**Crystals that contain lead: volume per atom and formation energy**

Calculations with r2SCAN+rVV10 in the unnamed plane-wave code supplied the volume per atom and formation energy shown for the 17 crystals that contain lead in this table.

```
crystal	structure	volume per atom (Å³)	formation energy (eV/atom)
BaHf2PbO6	Imm2	14.3	-3.27
LaNbAlPbO6	P4_2/mmc	12.1	-2.86
HfPbO3	cubic perovskite	14.0	-2.78
SrZrSnPbO6	F-43m	13.8	-2.65
MgNb2Pb3O9	P-3m1	13.0	-2.35
BaGe2PbO6	P4/mmm	11.6	-1.98
TiPbTeO2	I4mm	17.5	-1.73
MgCd2Pb3O6	Imm2	17.6	-1.31
PbO	P6_3mc	20.9	-1.19
Pb2SO	Pmc2_1	24.0	-0.82
MgPbSe2	P-6m2	33.2	-0.76
LaPbPI2	P-6m2	45.9	-0.75
Pb6Te3Se2S	Pmm2	31.2	-0.57
Sn3Pb3TeSe2S3	Cm	27.5	-0.54
Sn2Pb2TeSe2S	P4/mmm	28.6	-0.49
GePb3Se4	R-3m	29.9	-0.38
GePbSe2	P4mm	26.2	-0.23
```

Of the crystals in the table, LaPbPI2 has the largest volume per atom, at 45.9 Å³, and BaGe2PbO6 has the smallest, at 11.6 Å³. Sorting the table by volume per atom shows the formation energy changing in the same direction in most cases, if not in all. Among the crystals that break the pattern are BaHf2PbO6 and BaGe2PbO6, where a larger volume per atom for BaHf2PbO6 (14.3 Å³ against 11.6 Å³) goes with a lower formation energy (-3.27 eV/atom against -1.98 eV/atom). The same pattern is broken again by MgPbSe2 and GePbSe2. Here MgPbSe2 shows the larger volume per atom (33.2 Å³, while GePbSe2 has 26.2 Å³), and still the formation energy of MgPbSe2, -0.76 eV/atom, is lower than the -0.23 eV/atom of GePbSe2. Separating out the 10 crystals that contain oxygen gives a mean volume per atom of 15.9 Å³ for that group and 31.8 Å³ for the remainder.